Elastic constant C11, volume per atom and Young's modulus of crystals of space group P-6m2 that contain selenium from calculation

The following table gives elastic constant C11, volume per atom and Young's modulus for 6 crystals of space group P-6m2 that contain selenium. The values were obtained with rev-vdW-DF2, as implemented in VASP 6.6.1. Whether every crystal listed here can be synthesized is not established by these calculations. Some are known only as hypothetical structures.

| crystal | C11 (GPa) | volume per atom (Å³) | Young's modulus (GPa) |
|---|---|---|---|
| WMo3Te6Se2 | 139.29 | 24.10 | 77 |
| WSnSe4 | 111.09 | 23.10 | 43 |
| WMoTe2Se2 | 157.45 | 22.86 | 82 |
| MoTeSe | 151.37 | 22.79 | 80 |
| CrMoSe4 | 169.66 | 19.68 | 82 |
| WMoSe2S2 | 209.14 | 19.19 | 95 |

In general, the elastic constant C11 is lower where the volume per atom is larger. WMo3Te6Se2 does not follow this tendency: its volume per atom is larger than that of WSnSe4 (24.10 Å³ compared with 23.10 Å³), yet its elastic constant C11 is higher (139.29 GPa compared with 111.09 GPa). In this set, WMoSe2S2 has the smallest volume per atom, 19.19 Å³, and WMo3Te6Se2 the largest, 24.10 Å³.